### Calculated density, volume per atom and density of states near the Fermi level of crystals of space group P3m1

Below are density, volume per atom and density of states near the Fermi level for 10 crystals of space group P3m1. These are calculated values, obtained with PBEsol in VASP 6.6.1.

```
crystal    density (g/cm³)  volume per atom (Å³)  DOS within 0.2 eV of the Fermi level (states/eV per atom)
Al2GaBSb4             4.92                  26.2                                                       0.06
InPN2                 5.03                  14.3                                                       0.23
GaBAs2                5.34                  17.9                                                       0.06
GaB3Sb2N2             5.80                  13.4                                                       0.17
GePbC                 8.32                  19.4                                                       0.32
HfCrCN               10.69                  10.0                                                       0.40
In3NiAu2             10.89                  20.3                                                       0.37
InNi2AuSb            10.95                  16.7                                                       0.40
Ta3Nb3CN2            11.83                  13.4                                                       0.38
HfTiWN3              12.28                  10.2                                                       0.43
```

The density and the density of states near the Fermi level tend to increase together in this table. Ta3Nb3CN2 and HfCrCN go against this tendency. Ta3Nb3CN2 has the higher density of the two (11.83 g/cm³ against 10.69 g/cm³). Yet its density of states near the Fermi level is lower: 0.38 states/eV per atom against 0.40 states/eV per atom. Averaged over the 3 crystals that contain gallium, the density is 5.35 g/cm³. Over the remaining crystals it is 10.00 g/cm³. For HfTiWN3 the density is 12.28 g/cm³, the highest value here. For Al2GaBSb4 it is 4.92 g/cm³, the lowest value.